Below are 7 point defects in crystals that contain sulfur. For each one the table gives the substitution energy and maximum gap near the Fermi level, as calculated with PBEsol in VASP.

```
crystal     crystal structure                      defect  substitution energy (eV)  max. gap near the Fermi level (eV)
Zn2HgS3                  P3m1   P-doped, cell of 36 atoms                      1.41                                 0.2
Na2Cd3S4                P-43m  Pt-doped, cell of 36 atoms                      3.64                                 0.4
ZnCu2GeS4               I-42m  Ga-doped, cell of 40 atoms                     -0.72                                 0.5
RbLiS                  P4/nmm  Cl-doped, cell of 24 atoms                      0.16                                 1.1
MgZn3Se2S2               P3m1  Cd-doped, cell of 32 atoms                      0.41                                 1.3
LiGaS2                  P-3m1  Br-doped, cell of 36 atoms                      0.22                                 1.4
ZnS               zinc blende  In-doped, cell of 32 atoms                      1.91                                 1.6
```

The largest maximum gap near the Fermi level in the table belongs to In-doped ZnS (1.6 eV). The smallest maximum gap near the Fermi level belongs to P-doped Zn2HgS3 (0.2 eV). Knowing the maximum gap near the Fermi level of a crystal in this set tells you little about its substitution energy. The defects here carry no charge. Energies are given for atoms exchanged with the pure elements.